**Crystals that contain phosphorus and their mean nearest-neighbour distance, effective electron mass and minimum direct gap**

For 8 crystals that contain phosphorus, the mean nearest-neighbour distance, effective electron mass and minimum direct gap were calculated with PBEsol using VASP 6.6.1 and are given below.

```
crystal           mean nearest-neighbour distance (Å)  electron mass (mₑ)  minimum direct gap (eV)
AlGa2In3P6 (Cm)                                 2.404                 0.1                    0.944
Al2Ga2SbP3 (Pm)                                 2.397                 0.1                    0.528
AlGa6As4P3 (R3m)                                2.395                 0.2                    0.932
Al8SbAs6P (Pmm2)                                2.449                 0.2                    0.873
Cd2Si2AsP3 (C2)                                 2.339                 0.3                    1.167
Si2As3PO14 (P1)                                 1.659                 0.5                    2.692
LaIn2PO6 (P-3m1)                                2.153                 1.4                    1.917
NaPF4 (Cmcm)                                    1.771                 1.5                    3.747
```

Among the crystals listed, Al8SbAs6P has the largest mean nearest-neighbour distance, at 2.449 Å, and Si2As3PO14 the smallest, at 1.659 Å. As a rule, crystals whose mean nearest-neighbour distance is larger have a smaller minimum direct gap. An exception is formed by AlGa2In3P6 and Al2Ga2SbP3: AlGa2In3P6 has the larger mean nearest-neighbour distance (2.404 Å against 2.397 Å), yet its minimum direct gap is larger (0.944 eV against 0.528 eV).